## Films that contain oxygen and their calculated band gap, surface energy and electron affinity

This table reports calculated band gap, surface energy and electron affinity for 14 films that contain oxygen. The calculations used r2SCAN in the unnamed plane-wave code.

```
crystal         crystal structure    film  band gap (eV)  surface energy (J/m²)  electron affinity (eV)
CoAgO2(11-20)                R-3m   4.3 Å          0.189                    1.8                     4.6
V2Mn2O7(010)                 C2/m  12.8 Å          0.662                    0.8                     4.5
Ba2CuP2O8(001)               C2/m  19.8 Å          1.332                    0.4                     4.1
In2MoO6(001)             P4_2/mnm  14.4 Å          1.617                    1.4                     3.3
ZrTi3O8(010)                 Cmmm   9.8 Å          1.896                    1.0                     5.5
MgZnO2(11-20)                 R3m   8.1 Å          2.303                    1.3                     3.3
AlBiO3(11-20)                 R3c   5.4 Å          2.946                    0.9                     2.3
Ti3Pb2O8(110)                C2/m   5.3 Å          3.109                    0.7                     2.7
Li2ScInO4(100)              I-4m2  10.6 Å          3.143                    1.0                     2.3
Mg4ZnO5(010)                 Immm   8.4 Å          3.401                    1.0                     1.7
BAsO4(100)                    I-4   6.9 Å          4.069                    2.0                     3.4
ZrGeO4(100)                  C2/m  11.2 Å          4.152                    0.7                     2.9
BeO(110)                 P4_2/mnm   4.9 Å          5.743                    1.6                     1.8
CO2(001)                 P4_12_12   4.2 Å          5.943                   -0.6                     3.5
```

The surface energy of BAsO4(100), 2.0 J/m², is the highest surface energy in the set. At the other end lies CO2(001), with -0.6 J/m². The band gap shows no systematic dependence on the surface energy among these crystals.